### Comparing crystals of two elements by minimum direct gaps

For 7 crystals of two elements, the table gives the minimum direct gaps as calculated with rMS-RPBEl. The calculations were run in VASP. Before these calculations, the structures had been relaxed with a different method, HSE06+D3. The mean atomic mass in the table is not a result of the calculations. It follows directly from the chemical formula.

```
crystal,structure,minimum direct gap (eV),mean atomic mass (u)
CO2,Pbcn,7.465,15
CS2,Pbcn,3.454,25
SiS2,CdI2 type,2.390,31
Se2C,Pbcn,2.560,57
Te2C,Pbcn,1.171,89
SnSe2,CdI2 type,1.402,92
HgS,P3_221,1.982,116
```

Of the crystals in the table, CO2 has the largest minimum direct gap, at 7.465 eV, and Te2C has the smallest, at 1.171 eV. The mean atomic mass mostly runs against the minimum direct gap, so that a larger minimum direct gap tends to come with a lower mean atomic mass. This does not hold for HgS and Te2C. Although HgS has the larger minimum direct gap of the two (1.982 eV against 1.171 eV), its mean atomic mass is higher, at 116 u against 89 u.